Calculations with PBEsol in the unnamed plane-wave code were carried out for 18 crystals of four elements, and the resulting minimum optical phonon frequency and Young's modulus are tabulated below.

| crystal | structure | min. optical phonon at Γ (cm⁻¹) | Young's modulus (GPa) |
|---|---|---|---|
| TiTa2NbN4 | Pmm2 | 177 | 536.81 |
| ScAl2InN4 | P-42m | 167 | 181.48 |
| TiVWSi6 | P2 | 143 | 365.24 |
| ZrHfV2N4 | P4/mmm | 97 | 397.75 |
| B5SbAsP3 | R3m | 93 | 282.96 |
| AlGa3PN3 | Cm | 90 | 204.82 |
| Zn2Ni2SbAs | P4mm | 90 | 128.04 |
| TiAlMoC | P6_3mc | 88 | 311.30 |
| Ti2Ta2VN5 | P-6m2 | 84 | 516.60 |
| Ti2TaNbW4 | P2/m | 77 | 192.08 |
| ZnH4SN2 | P2_1 | 73 | 42.68 |
| La2SeNF | C2/m | 64 | 78.42 |
| AlGa2AsP2 | P3m1 | 63 | 118.77 |
| InCuAu2Sn2 | Immm | 37 | 52.88 |
| ZnTlAsSe | R3m | 36 | 57.66 |
| ZnHgSeS | R3m | 35 | 56.94 |
| In3AgAs2Se2 | P-4m2 | 30 | 51.22 |
| Cd3HgTe3S | Pmm2 | 23 | 38.46 |

Crystals with a higher Young's modulus tend to have a higher minimum optical phonon frequency as well. Ti2Ta2VN5 does not follow this tendency. Compared with ScAl2InN4, it has the higher Young's modulus (516.60 GPa against 181.48 GPa), but the lower minimum optical phonon frequency (84 cm⁻¹ against 167 cm⁻¹).